### Calculated values of band gaps for crystals of space group Cm

The following table gives the band gaps for 10 crystals of space group Cm. These values come from PBEsol calculations carried out in GPAW. The geometries entering these calculations had been relaxed with LDA. The column of mean atomic mass is determined by the formula, not by the calculations.

| crystal | mean atomic mass (u) | band gap (eV) |
|---|---|---|
| Al3B5N8 | 15.44 | 1.698 |
| TiZnTeO6 | 37.43 | 1.635 |
| YSc3InN5 | 40.86 | 0.671 |
| GaInS3 | 56.14 | 1.003 |
| GaAlAs2 | 61.64 | 1.111 |
| AlGa2InAs4 | 72.62 | 0.627 |
| AlGaInAs3 | 72.72 | 0.700 |
| AlIn2As2P | 72.91 | 0.753 |
| Cs2Ge2Br3Cl3 | 75.71 | 0.259 |
| Cr3Ag3Te3Se2S | 87.70 | 0.000 |

Of the crystals in the table, Al3B5N8 has the largest band gap (1.698 eV) and Cr3Ag3Te3Se2S the smallest band gap (0.000 eV). The band gap mostly decreases as the mean atomic mass increases. The trend does not hold for GaAlAs2 and YSc3InN5. Although the mean atomic mass of GaAlAs2 is higher (61.64 u compared with 40.86 u), its band gap is larger, at 1.111 eV against 0.671 eV.